The outward shift of the neighbours, maximum shift of a host atom and defect formation energy of point defects in crystals that contain vanadium

The following table gathers the outward shift of the neighbours, maximum shift of a host atom and defect formation energy of 11 point defects in crystals that contain vanadium. All values come from calculations with SevenNet-l3i5, carried out in SevenNet.

| crystal | crystal structure | defect | mean outward shift of neighbours (Å) | max. shift of a host atom (Å) | defect formation energy (eV) |
|---|---|---|---|---|---|
| Nb4VS8 | P6_3/mmc | Nb vacancy (site 2 of 2), cell of 25 atoms | −0.03 | 0.131 | 4.9 |
| VSiC2 | P3m1 | V vacancy (site 1 of 2), cell of 31 atoms | 0.07 | 0.142 | 3.9 |
| Ti3VSi2C2 | P3m1 | C vacancy (next to 3 Ti and 3 V), cell of 31 atoms | 0.05 | 0.058 | 2.4 |
| TaNbVN3 | P3m1 | N vacancy (next to 3 Nb and 3 V), cell of 23 atoms | 0.08 | 0.147 | 2.2 |
| V3Al | Pm-3n | Al vacancy, cell of 31 atoms | −0.08 | 0.103 | 2.2 |
| VW2N3 | R32 | W-on-V antisite, cell of 24 atoms | 0.04 | 0.059 | 2.1 |
| ZrV2 | cubic Laves | V vacancy, cell of 23 atoms | 0.13 | 0.130 | 1.5 |
| VWN2 | P6_3/mmc | W vacancy, cell of 31 atoms | −0.01 | 0.264 | 1.4 |
| VCoNiSi3 | R3m | V vacancy (4-fold site), cell of 35 atoms | −0.17 | 0.202 | 1.3 |
| TiV3Al2C2 | P3m1 | Al-on-V antisite (site 1 of 3), cell of 32 atoms | 0.04 | 0.049 | 1.3 |
| VAlFe2 | Heusler | Fe-on-Al antisite, cell of 32 atoms | −0.02 | 0.025 | 1.1 |

In the table, the W vacancy in VWN2 has the largest maximum shift of a host atom and the Fe-on-Al antisite in VAlFe2 the smallest, with values of 0.264 Å and 0.025 Å respectively. For these crystals, knowing the defect formation energy tells us little about the maximum shift of a host atom, since the two are not clearly related here. Averaging over the 3 crystals that contain aluminium, we obtain a maximum shift of a host atom of 0.059 Å, whereas the rest of the table gives 0.142 Å. The defects considered here are neutral, and their energies refer to atoms exchanged with the pure elements.